Table: density, mean nearest-neighbour distance, maximum zone-centre phonon frequency without LO shift and minimum direct gap of crystals that contain selenium

Calculated values of density, mean nearest-neighbour distance, maximum zone-centre phonon frequency without LO shift and minimum direct gap for 7 crystals that contain selenium are given below. All runs used r2SCAN in VASP 6.6.1.

| crystal | density (g/cm³) | mean nearest-neighbour distance (Å) | max. phonon at Γ, no LO shift (cm⁻¹) | minimum direct gap (eV) |
|---|---|---|---|---|
| GaTlSe2 (I4/mcm) | 6.7 | 2.637 | 273 | 0.85 |
| CsNaSe (half-Heusler) | 3.2 | 3.410 | 111 | 2.35 |
| MgSe (R3m) | 3.3 | 2.571 | 318 | 3.35 |
| TlBiSe2 (R-3m) | 7.9 | 3.047 | 148 | 0.46 |
| PbSe (zinc blende) | 5.9 | 2.965 | 121 | 1.34 |
| Mg3SeS2 (P3m1) | 2.5 | 2.465 | 378 | 3.43 |
| Al2TeSe4 (I4/m) | 4.4 | 2.473 | 419 | 2.08 |

A larger minimum direct gap tended to go with a lower density in this table. Against this tendency, the density of MgSe (3.3 g/cm³) was higher than that of CsNaSe (3.2 g/cm³), even though MgSe had the larger minimum direct gap (3.35 eV against 2.35 eV). The largest minimum direct gap in the table was found for Mg3SeS2, at 3.43 eV. The smallest minimum direct gap was that of TlBiSe2, at 0.46 eV.